The table below lists the substitution energy and distance to the site's neighbours of 14 point defects in crystals that contain indium, all calculated with MACE-MPA-0 in MACE 0.3.16.

```
crystal      crystal structure                                                                defect  substitution energy (eV)  mean distance to neighbours (Å)
In7Sb2As5                 C2/m                                            Se-doped, cell of 28 atoms                    -1.167                            2.921
Ti3In3Ir2                P-62m                                            Mo-doped, cell of 24 atoms                     1.704                            2.905
In2Ag                   I4/mcm                                            Cu-doped, cell of 24 atoms                     0.175                            2.889
InBi2SbTe6                   –                                      P-doped, sheet, cell of 20 atoms                     0.916                            2.653
Al2In3Sb4As                 Cm                                            Si-doped, cell of 30 atoms                     0.946                            2.586
AlGa3In2As6               P3m1                                            Ge-doped, cell of 48 atoms                     1.217                            2.553
In2AsP                     R3m                                            Ga-doped, cell of 28 atoms                    -0.261                            2.487
InN                   wurtzite                                            Si-doped, cell of 36 atoms                     2.019                            2.470
AlIn3Sb3N                  R3m  Si-doped, +1.2% biaxial strain in the (0001) plane, cell of 32 atoms                     0.565                            2.431
Al3In2AsP4                 R3m                                            Ge-doped, cell of 40 atoms                     0.852                            2.426
GaInCu2Se4                 I-4                                            Si-doped, cell of 32 atoms                     1.269                            2.371
AlGaIn2O6                   R3                                            Hg-doped, cell of 40 atoms                     4.938                            2.312
Al4GaInN6                   Cm                                             O-doped, cell of 48 atoms                    -2.353                            2.028
Al3InN4                   P3m1                                            Si-doped, cell of 32 atoms                     0.656                            1.812
```

As far as this table goes, the substitution energy and the distance to the site's neighbours seem to be unrelated. The defects here are neutral, and their energies refer to atoms exchanged with the pure elements.